# Calculated gap between filled and empty levels and defect formation energy of point defects in crystals that contain tellurium

This table gives gap between filled and empty levels and defect formation energy for 14 point defects in crystals that contain tellurium. The values are not measured. They were calculated with PBE, using VASP.

```
crystal      crystal structure                                                                         defect  gap between filled and empty levels (eV)  defect formation energy (eV)
LiSbTe2                   R-3m           Li vacancy, −1% biaxial strain in the (0001) plane, cell of 27 atoms                                     0.000                          1.61
Sb6Te8Se                    Cm                                     Sb vacancy (site 6 of 6), cell of 29 atoms                                     0.000                          1.70
Pt2TeSe3                     –                       Te-on-Se antisite (site 1 of 3), sheet, cell of 24 atoms                                     0.403                          0.04
MgCd3Te4                  P3m1                                     Te vacancy (site 1 of 4), cell of 31 atoms                                     1.053                          2.52
CdHg2Te2Se                P3m1                                                   Cd vacancy, cell of 23 atoms                                     0.000                          2.35
Bi2Sb2Te5Se                 Cm                           Bi vacancy (next to 2 Se and 4 Te), cell of 29 atoms                                     0.000                          1.93
Mg2TeS                   P-4m2                                               F interstitial, cell of 33 atoms                                     0.000                         -3.47
GeBi2Te4                     –                              Te vacancy (3-fold site), sheet, cell of 27 atoms                                     0.501                          1.37
Mg3MnTe4                 P-4m2                                              Mg interstitial, cell of 33 atoms                                     0.130                          0.69
ZnCdTe2                    R3m                           Te vacancy (next to 1 Cd and 3 Zn), cell of 27 atoms                                     1.153                          2.49
Zn2TeSe                   P3m1                    Se-on-Zn antisite (next to 1 Se and 3 Te), cell of 36 atoms                                     0.211                          2.54
Ge2Sb2Te5                   Cm                                     Sb vacancy (site 2 of 2), cell of 35 atoms                                     0.000                          1.27
MgTe                  wurtzite                                              Mg interstitial, cell of 37 atoms                                     0.091                          3.78
Ge3TeSeS                    Cm  Te-on-S antisite, −1.5% biaxial strain in the (11-20) plane, cell of 24 atoms                                     0.319                          0.44
```

The Te vacancy in MgCd3Te4 and the Se-on-Zn antisite in Zn2TeSe have nearly the same defect formation energy (2.52 eV and 2.54 eV), but clearly different gaps between filled and empty levels (1.053 eV and 0.211 eV). Knowing the defect formation energy of a crystal in this table does not tell us much about its gap between filled and empty levels. The 3 crystals that contain cadmium have a mean gap between filled and empty levels of 0.735 eV. The mean for the other crystals is 0.150 eV. All defects here carry no charge. Their energies refer to atoms exchanged with the pure elements.